Crystals of space group C2/m: maximum zone-centre phonon frequency without LO shift, density and formation energy

What follows are calculated maximum zone-centre phonon frequency without LO shift, density and formation energy for 14 crystals of space group C2/m. I did the calculations in SevenNet at the SevenNet-0 level.

```
crystal     max. phonon at Γ, no LO shift (cm⁻¹)  density (g/cm³)  formation energy (eV/atom)
MnFe2CoNi8                                   290            8.649                     -0.0378
Zr2V2WMo                                     190            8.845                     -0.1427
Li2Au3Sn                                     296           11.252                     -0.4252
W2MoSi6                                      341            8.527                     -0.4658
Ta8Nb2B5                                     558           12.480                     -0.5073
Ti5SnC6                                      654            5.527                     -0.5262
AlGaS3                                       367            3.320                     -0.8351
ScInN2                                       554            6.357                     -0.8497
Mg4Te2SeS                                    253            4.170                     -1.0205
Al4GaN5                                      745            4.814                     -1.0567
NaSc2AuO4                                    685            5.406                     -2.5511
LuGaO3                                       687            7.380                     -2.8175
La4SiO8                                      936            5.479                     -3.1178
HfTiO4                                       773            6.192                     -3.3107
```

La4SiO8 comes out on top in maximum zone-centre phonon frequency without LO shift at 936 cm⁻¹, while Zr2V2WMo sits at the bottom with 190 cm⁻¹. As far as I can see, formation energy tends to drop as maximum zone-centre phonon frequency without LO shift rises in this set. Ta8Nb2B5 and Mg4Te2SeS don't fit the trend. Although Ta8Nb2B5 has the higher maximum zone-centre phonon frequency without LO shift (558 cm⁻¹ versus 253 cm⁻¹), its formation energy is higher: -0.5073 eV/atom against -1.0205 eV/atom. The 4 crystals that contain oxygen have a mean maximum zone-centre phonon frequency without LO shift of 770 cm⁻¹. For the others it is 425 cm⁻¹.